This table gives the density, band gap and lattice parameter a of 16 crystals with the cubic perovskite structure. The values come from revTPSS calculations run in VASP. No calculation was needed for the mean atomic mass. The formula determines it.

```
crystal,density (g/cm³),band gap (eV),a (Å),mean atomic mass (u)
AlInO3,6.3,0.00,3.6826,38
LaAlO3,6.5,3.43,3.7886,43
CaTiO3,3.9,1.97,3.8779,27
SrTiO3,5.0,1.91,3.9296,37
LaTiO3,6.4,0.00,3.9392,47
TiBiO3,8.3,0.00,3.9439,61
PbTiO3,8.2,1.65,3.9498,61
KTaO3,6.9,2.16,4.0121,54
SrNbO3,5.7,0.00,4.0480,46
CaSnO3,5.1,1.65,4.0566,41
LaScO3,5.7,2.79,4.0640,46
SrSnO3,6.1,1.32,4.0958,51
PbZrO3,7.9,2.36,4.1672,69
BaPbO3,8.0,0.00,4.3280,79
KTaS3,4.6,0.00,4.8459,63
KTaSe3,5.8,0.00,5.0835,91
```

A higher mean atomic mass tends to go with a larger lattice parameter a. The rule does not hold for every pair. TiBiO3 and LaScO3 form an exception. The mean atomic mass of TiBiO3 is 61 u, against 46 u for LaScO3. The lattice parameter a of TiBiO3 is 3.9439 Å, which is smaller than the 4.0640 Å of LaScO3.